# Outward shift of the neighbours, gap between filled and empty levels and defect formation energy of point defects in crystals that contain aluminium

For 8 point defects in crystals that contain aluminium, the outward shift of the neighbours, gap between filled and empty levels and defect formation energy given below were calculated with PBE+D3(BJ) using the unnamed plane-wave code.

```
crystal  crystal structure                                                                               defect  mean outward shift of neighbours (Å)  gap between filled and empty levels (eV)  defect formation energy (eV)
Al2TeSe                R3m                                 Al vacancy (next to 1 Al and 3 Te), cell of 51 atoms                                  −0.7                                      0.00                         1.899
Al6Se5S                 Cm                                           Al vacancy (site 6 of 6), cell of 35 atoms                                  −0.7                                      0.00                         2.392
AlInSe2                 Cm                                    Al-on-In antisite (site 1 of 3), cell of 36 atoms                                  −0.2                                      1.19                        −0.394
AlB2PN2                 Cm                                                          P vacancy, cell of 35 atoms                                  −0.1                                      0.00                         3.083
Al8Se7S                 Cm                                     S-on-Se antisite (site 1 of 7), cell of 32 atoms                                   0.0                                      1.21                        −0.515
AlCl3                 C2/m  Cl vacancy (site 2 of 2), +2.4% biaxial strain in the (001) plane, cell of 31 atoms                                   0.0                                      0.98                         4.229
Al4Se3S               P3m1                                                   Se-on-S antisite, cell of 32 atoms                                   0.0                                      1.10                         0.474
Al2SeS               P-6m2                                                   Al-on-S antisite, cell of 72 atoms                                   0.4                                      0.00                         4.681
```

In most cases the gap between filled and empty levels is smaller where the defect formation energy is higher. The tendency does not hold for the Cl vacancy in AlCl3 and the Al vacancy in Al2TeSe: the defect formation energy of the Cl vacancy in AlCl3 is higher (4.229 eV against 1.899 eV), while its gap between filled and empty levels is larger (0.98 eV against 0.00 eV). The defects are neutral, and their energies refer to atoms exchanged with the pure elements.